### Crystals that contain bismuth, calculated mean nearest-neighbour distance, formation energy and density

The table below lists mean nearest-neighbour distance, formation energy and density for 13 crystals that contain bismuth, calculated with revPBE+D3(BJ) in CP2K. The calculations do not establish that all listed crystals can be made. Some exist only on paper.

| crystal | mean nearest-neighbour distance (Å) | formation energy (eV/atom) | density (g/cm³) |
|---|---|---|---|
| SnPbBiP (R3m) | 2.67 | 0.2256 | 6.3 |
| AuBiSe2 (P3m1) | 2.72 | 0.1098 | 8.5 |
| GaIn2BiSb2 (Cm) | 2.73 | 0.0130 | 6.2 |
| AuBiS2 (P3m1) | 2.59 | 0.0102 | 7.7 |
| AlInBiAs (Pm) | 2.59 | -0.0018 | 6.0 |
| Al2BiP (R-3m) | 2.61 | -0.0972 | 6.2 |
| AgBiSe2 (P4/mmm) | 2.84 | -0.1651 | 8.2 |
| Bi2Sb6Te10SeS (Pm) | 2.98 | -0.1905 | 7.1 |
| AgBiSe2 (I4_1/amd) | 2.84 | -0.2195 | 8.2 |
| BiSbTe2Se (R3m) | 3.01 | -0.2529 | 7.4 |
| AgBiSe2 (R-3m) | 2.84 | -0.2756 | 8.3 |
| Bi2Te2S (R3m) | 2.96 | -0.3231 | 7.9 |
| TlBiI4 (Cmmm) | 3.13 | -0.7721 | 5.4 |

Formation energy is highest for SnPbBiP (0.2256 eV/atom) and lowest for TlBiI4 (-0.7721 eV/atom). Mean nearest-neighbour distance and formation energy tend to move in opposite directions: where mean nearest-neighbour distance is larger, formation energy is usually lower. AuBiSe2 and AlInBiAs run against this tendency. AuBiSe2 has the larger mean nearest-neighbour distance, 2.72 Å against 2.59 Å, yet its formation energy is higher: 0.1098 eV/atom against -0.0018 eV/atom. GaIn2BiSb2 and Al2BiP also break the tendency. GaIn2BiSb2 has the larger mean nearest-neighbour distance of the two, 2.73 Å against 2.61 Å, but its formation energy of 0.0130 eV/atom is higher than the -0.0972 eV/atom of Al2BiP.